## Table of longitudinal speed of sound and elastic constant C33 for crystals that contain oxygen

The following table gathers 7 crystals that contain oxygen, together with their longitudinal speed of sound and elastic constant C33 as calculated at the SevenNet-l3i5 level in SevenNet.

```
crystal	structure	longitudinal speed of sound (km/s)	C33 (GPa)
La2SnPbO6	R-3	4.46	120.69
Ba6Na2BiSbO12	R-3	4.65	137.94
Ba2TiWO6	P4/mmm	5.88	262.38
HfZn2SnO6	R3	5.90	221.52
LuGa2InO6	P-3m1	6.05	245.39
Al2Ga5BiO12	R3	6.39	242.00
BaSrNb2O6	P4/mmm	6.66	316.25
```

On the whole, the longitudinal speed of sound rises along with the elastic constant C33: where the elastic constant C33 is higher, the longitudinal speed of sound is usually higher too. Contrary to this tendency, Ba2TiWO6 has a higher elastic constant C33 than Al2Ga5BiO12 (262.38 GPa against 242.00 GPa), while its longitudinal speed of sound is lower (5.88 km/s against 6.39 km/s). Of all the crystals here, BaSrNb2O6 has the highest elastic constant C33 (316.25 GPa), while La2SnPbO6 has the lowest (120.69 GPa).